Calculated maximum atomic spin moment and band gap on the k-point mesh of 15 crystals of space group P-42_1m are given below. Method: r2SCAN. Program: VASP. Before these calculations, all structures had been relaxed with PBE+U. Zero stands for any gap under 0.1 eV. Unlike the other values, the mean atomic mass is not computed. It is derived from the formula.

```
crystal     mean atomic mass (u)  max. spin moment of an atom (μB)  gap on the k-point mesh (eV)
CoGe2Pb2O7                 60.88                              2.65                          1.25
V2Ag2HgO7                  52.52                              0.00                          1.60
Ba2CoSi2O7                 41.81                              2.67                          2.18
Cs2CoP2O7                  41.56                              2.70                          2.07
Sr2CoGe2O7                 40.95                              2.65                          1.46
Ca2MnSn2O7                 40.38                              4.45                          0.48
Rb2Mn3O7                   37.31                              4.33                          0.59
K2MnSe2O7                  33.59                              4.48                          1.75
Ca2FeGe2O7                 32.77                              3.59                          0.00
Ca2MnGe2O7                 32.70                              4.48                          1.82
Zn2Cr2SiO7                 31.24                              2.85                          1.73
K2CoP2O7                   25.92                              2.69                          2.17
V2Be2GeO7                  25.38                              1.82                          1.29
Ca2MnSi2O7                 25.27                              4.50                          3.03
Na2FeP2O7                  22.98                              3.61                          1.08
```

In this table, mean atomic mass does not follow band gap on the k-point mesh in any clear way. The mean band gap on the k-point mesh is 2.31 eV among the 3 crystals that contain silicon and 1.30 eV among the others. The series Ca2MnSi2O7 3.03 eV, Ca2MnGe2O7 1.82 eV, Ca2MnSn2O7 0.48 eV replaces one element by the next below it in its group. The band gap on the k-point mesh falls at each step. Some of these crystals exist only on paper. The calculations do not show whether each can be made.